Crystals of two elements and their mean nearest-neighbour distance and minimum optical phonon frequency

SIESTA 5.4.2 calculations with LDA supplied the mean nearest-neighbour distance and minimum optical phonon frequency of the 7 crystals of two elements tabulated below. Unlike the other columns, the mean atomic mass requires no calculation beyond the formula.

| crystal | mean nearest-neighbour distance (Å) | min. optical phonon at Γ (cm⁻¹) | mean atomic mass (u) |
|---|---|---|---|
| CoSi2 (fluorite) | 2.2881 | 352 | 38 |
| NiRu (P4/mmm) | 2.5410 | 183 | 80 |
| Al3Cu2 (P-3m1) | 2.4423 | 135 | 42 |
| InAg3 (Pmm2) | 2.8495 | 63 | 110 |
| Zr3C (P6_322) | 2.2696 | 58 | 71 |
| InTe (R3m) | 2.7868 | 34 | 121 |
| ZnTe (P6_3mc) | 2.5959 | 30 | 96 |

Of the crystals listed, CoSi2 has the highest minimum optical phonon frequency, 352 cm⁻¹, and ZnTe the lowest, 30 cm⁻¹. In most cases, a crystal whose mean atomic mass is higher has a lower minimum optical phonon frequency. NiRu runs against this tendency: its mean atomic mass of 80 u is higher than that of Al3Cu2 (42 u), yet its minimum optical phonon frequency, 183 cm⁻¹, is higher than the 135 cm⁻¹ of Al3Cu2.